The following formation energies of 19 crystals that contain silicon were calculated with VASP 6.6.1 at the PBEsol level. The mean atomic mass needs no calculation of the crystal and is derived from the formula alone.

| crystal | structure | formation energy (eV/atom) | mean atomic mass (u) |
|---|---|---|---|
| SiSn2C5 | P3m1 | 1.0852 | 40.7 |
| Au6Si2C | P-62m | 0.5460 | 138.9 |
| Si3C13 | P3m1 | 0.2687 | 15.0 |
| Zn2SiSnBi4 | I-4 | 0.1821 | 139.2 |
| Si3Ge5Pb2 | Imm2 | 0.1703 | 86.2 |
| Si5Ge2Sn3 | Cm | 0.1000 | 64.2 |
| ZrSi5Ge4C2 | Pm | 0.0753 | 45.5 |
| Si4Ge7Sn3 | Cm | 0.0540 | 69.8 |
| Ti3Si3C5 | Cm | -0.0884 | 26.2 |
| Li4SiPbP4 | Amm2 | -0.1413 | 38.7 |
| Ir5Si3Ge2 | P4/mmm | -0.2759 | 119.1 |
| V3Si | P6_3/mmc | -0.3239 | 45.2 |
| NbV3Si3Ge | Pm | -0.3508 | 50.3 |
| Ni2SiGe | P2_1 | -0.3508 | 54.5 |
| RuSi | WC type | -0.5476 | 64.6 |
| La4MnFe3Si4 | P-4m2 | -0.5995 | 74.2 |
| Co2PtRuSi4 | Pm | -0.6729 | 65.8 |
| Ti4Ni4Si3Ge | Pm | -0.8718 | 48.6 |
| MgSiO3 | Cmcm | -2.7429 | 20.1 |

The formation energies span -2.7429 eV/atom (MgSiO3) to 1.0852 eV/atom (SiSn2C5). No clear link between mean atomic mass and formation energy appears among these crystals. The 5 crystals that contain carbon have a mean formation energy of 0.3774 eV/atom, the others one of -0.4551 eV/atom.